We calculated the Young's modulus, elastic constant C33, elastic constant C12 and density of 12 crystals of space group R3m that contain nitrogen with MACE-MPA-0 as implemented in MACE, and the table that follows reports the values obtained.

| crystal | Young's modulus (GPa) | C33 (GPa) | C12 (GPa) | density (g/cm³) |
|---|---|---|---|---|
| CaPCN | 19.14 | 100 | 25.8 | 2.1 |
| Ga7BiAs3N3 | 45.58 | 77 | 28.8 | 5.8 |
| In5P4N | 75.36 | 130 | 50.8 | 4.8 |
| Al4AsP2N | 93.90 | 204 | 73.2 | 2.9 |
| Al8P7N | 94.92 | 190 | 84.2 | 2.4 |
| AlGaIn5N7 | 140.05 | 251 | 83.3 | 6.2 |
| YSc2Ga2N5 | 211.75 | 353 | 129.7 | 5.7 |
| ZnSiN2 | 221.01 | 368 | 105.5 | 4.6 |
| Hf2V2N3 | 251.64 | 346 | 153.1 | 10.5 |
| Y2ScAlN4 | 264.72 | 375 | 131.2 | 5.1 |
| TiMoCN | 270.25 | 356 | 225.9 | 7.1 |
| HfTi6C2N5 | 430.85 | 476 | 136.8 | 6.6 |

- At the upper end of the density values stands Hf2V2N3 with 10.5 g/cm³, and at the lower end stands CaPCN with 2.1 g/cm³.
- As a rule, though not without exceptions, the crystals with a higher density are also those with a higher elastic constant C12.
- Not all crystals follow the trend, as Ga7BiAs3N3 and Al8P7N show. The density is higher for Ga7BiAs3N3 (5.8 g/cm³ versus 2.4 g/cm³), but the elastic constant C12 of Ga7BiAs3N3, 28.8 GPa, is lower than that of Al8P7N, 84.2 GPa.